Here 10 crystals of space group Fm-3m that contain carbon are listed with bulk modulus, Young's modulus and lattice parameter a. These values were calculated in MACE with MACE-MPA-0.

```
crystal    bulk modulus (GPa)  Young's modulus (GPa)  a (Å)
Zr6AlSnC2              129.97                  167.9  9.075
Ti6AlSnC2              147.22                  200.4  8.370
Mn6AlGaC2              163.82                  239.8  7.705
Nb6AlSnC2              180.20                  159.2  8.547
Co8CN                  200.27                  270.4  7.387
AlFe6SnC2              201.31                  277.9  7.629
Cr6Cu2CN               201.79                  250.3  7.585
Ni8CN                  211.09                  218.3  7.412
ZnFe6HgC2              222.25                  271.8  7.676
Fe8CN                  225.17                  253.4  7.543
```

The lattice parameter a ranges from 7.387 Å for Co8CN to 9.075 Å for Zr6AlSnC2. Crystals with a larger lattice parameter a mostly have a lower bulk modulus. The rule has exceptions. Compare ZnFe6HgC2 with Co8CN. The lattice parameter a of ZnFe6HgC2 is larger: 7.676 Å against 7.387 Å. The bulk modulus of ZnFe6HgC2 is higher: 222.25 GPa against 200.27 GPa. The lattice parameter a hardly separates Mn6AlGaC2 (7.705 Å) from ZnFe6HgC2 (7.676 Å). The bulk modulus does, at 163.82 GPa against 222.25 GPa.